## Crystals that contain gallium: minimum direct gap and volume per atom

The table lists 15 crystals that contain gallium with their minimum direct gap and volume per atom. All values come from PBEsol+D3 calculations run in GPAW 26.7.0.

\begin{tabular}{lrr}
\hline
crystal & minimum direct gap (eV) & volume per atom (Å³) \\
\hline
LaGaO3 (cubic perovskite) & 3.5 & 11.71 \\
Al5GaN6 (P3m1) & 3.4 & 10.65 \\
Ga3AlN4 (P3m1) & 2.2 & 11.39 \\
GaN (wurtzite) & 1.8 & 11.70 \\
GaAlP2 (P-4m2) & 1.6 & 20.28 \\
Al2Ga2AsP3 (Amm2) & 1.4 & 20.83 \\
Al2GaAs3 (P3m1) & 1.2 & 22.62 \\
Ga2AsP (R3m) & 1.0 & 21.43 \\
AlGaInP3 (P3m1) & 0.9 & 21.75 \\
AlGa2As3 (I-4m2) & 0.9 & 22.63 \\
GaInS2 (R3m) & 0.9 & 22.73 \\
Ga3As2P (I-4m2) & 0.9 & 21.83 \\
GaSe (P6\_3/mmc) & 0.8 & 23.79 \\
Ga2AsP (C2/m) & 0.6 & 21.56 \\
GaAs (zinc blende) & 0.5 & 22.64 \\
\hline
\end{tabular}

In the table, LaGaO3 has the largest minimum direct gap. That value is 3.5 eV. At the other end sits GaAs, with 0.5 eV. The volume per atom and the minimum direct gap tend to go opposite ways. A larger volume per atom usually comes with a smaller minimum direct gap. There can be exceptions.

Not every pair follows this. For AlGa2As3, the volume per atom is 22.63 Å³, above the 21.56 Å³ of Ga2AsP (C2/m). But the minimum direct gap of AlGa2As3 is 0.9 eV, which is larger than the 0.6 eV of Ga2AsP (C2/m). 3 of the crystals contain nitrogen. Their average minimum direct gap comes to 2.5 eV. The other crystals average 1.2 eV. The volume per atom of LaGaO3 is 11.71 Å³. That of GaN is 11.70 Å³, nearly the same. But their minimum direct gap values, 3.5 eV and 1.8 eV, are clearly apart.